The table lists the band gap and effective hole mass of 11 crystals that contain indium, as calculated with AM05 in VASP 6.6.1. Relaxation of the crystal structures had been carried out with PBE before these calculations.

```
crystal               band gap (eV)  hole mass (mₑ)
Al2Ga2InAs5 (Cm)               0.53           0.096
AlIn5P6 (Cm)                   0.82           0.157
AlIn2N3 (P3m1)                 0.34           0.220
YScInN3 (I4mm)                 0.61           0.367
YSc6InN8 (C2/m)                0.35           0.379
ScInN2 (R-3m)                  1.79           0.410
Y3In2N5 (R-3m)                 1.42           0.593
Y3Sc2Al6InN12 (P31m)           2.01           1.094
Y3ScAl6In2N12 (P31m)           1.83           1.243
Li2GaInO4 (C222_1)             2.34           1.399
Li2GaInO4 (P-6m2)              2.09           1.475
```

The effective hole mass ranges from 0.096 mₑ for Al2Ga2InAs5 to 1.475 mₑ for Li2GaInO4 (P-6m2). In most cases, the band gap is larger where the effective hole mass is larger. The tendency is not followed by YSc6InN8 and AlIn5P6. Although the effective hole mass of YSc6InN8 is larger (0.379 mₑ against 0.157 mₑ), its band gap is smaller than that of AlIn5P6 (0.35 eV against 0.82 eV). Likewise, AlIn2N3 is found to have a larger effective hole mass than Al2Ga2InAs5, 0.220 mₑ as opposed to 0.096 mₑ, while its band gap is nevertheless smaller, with 0.34 eV for AlIn2N3 and 0.53 eV for Al2Ga2InAs5.